Please find below the Young's modulus, elastic constant C44 and volume per atom of 6 crystals that contain barium, which I calculated with r2SCAN+rVV10 in VASP.

| crystal | Young's modulus (GPa) | C44 (GPa) | volume per atom (Å³) |
|---|---|---|---|
| BaSrTi2O6 (Fm-3m) | 303.3 | 128.85 | 12.30 |
| Ba2NiMoO6 (Fm-3m) | 204.3 | 94.88 | 12.90 |
| BaZrO3 (cubic perovskite) | 258.4 | 93.50 | 14.86 |
| BaGaO2F (P4/mmm) | 222.8 | 89.89 | 12.78 |
| BaScO2F (P4/mmm) | 204.7 | 66.01 | 14.36 |
| BaPbBi2 (P4/mmm) | 46.6 | 25.79 | 33.37 |

The Young's modulus is highest for BaSrTi2O6 and lowest for BaPbBi2, at 303.3 GPa and 46.6 GPa. There is a general tendency for the elastic constant C44 to be higher where the Young's modulus is higher. This does not hold for BaGaO2F and Ba2NiMoO6. The Young's modulus of BaGaO2F is higher, at 222.8 GPa against 204.3 GPa, but its elastic constant C44 is lower, at 89.89 GPa against 94.88 GPa.